Crystals of space group R3m: minimum direct gaps

The calculations cover 11 crystals of space group R3m. They were run with LDA in ABINIT 10.8.3. The table collects the resulting minimum direct gaps. The geometries come from an earlier relaxation with PBE. The mean atomic mass follows from the formula, not from the calculations.

```json
[
  {"crystal": "AgBS2", "minimum direct gap (eV)": 0.51, "mean atomic mass (u)": 46},
  {"crystal": "ZnSiN2", "minimum direct gap (eV)": 0.68, "mean atomic mass (u)": 30},
  {"crystal": "LiBS2", "minimum direct gap (eV)": 1.03, "mean atomic mass (u)": 20},
  {"crystal": "VGaC2", "minimum direct gap (eV)": 1.29, "mean atomic mass (u)": 36},
  {"crystal": "NbGaC2", "minimum direct gap (eV)": 1.42, "mean atomic mass (u)": 47},
  {"crystal": "TaGaC2", "minimum direct gap (eV)": 1.51, "mean atomic mass (u)": 69},
  {"crystal": "TiSnPb2O6", "minimum direct gap (eV)": 2.53, "mean atomic mass (u)": 68},
  {"crystal": "HfTiPb2O6", "minimum direct gap (eV)": 2.73, "mean atomic mass (u)": 74},
  {"crystal": "ZrTiPb2O6", "minimum direct gap (eV)": 2.75, "mean atomic mass (u)": 65},
  {"crystal": "HfPbO3", "minimum direct gap (eV)": 2.93, "mean atomic mass (u)": 87},
  {"crystal": "PbZrO3", "minimum direct gap (eV)": 3.00, "mean atomic mass (u)": 69}
]
```

The largest minimum direct gap in the table is that of PbZrO3. The smallest is that of AgBS2. A higher mean atomic mass usually means a larger minimum direct gap in this table. The link is a tendency, not an exact one. TaGaC2 and ZrTiPb2O6 do not fit the tendency. TaGaC2 has a higher mean atomic mass (69 u, against 65 u for ZrTiPb2O6). Its minimum direct gap is smaller all the same (1.51 eV, against 2.75 eV).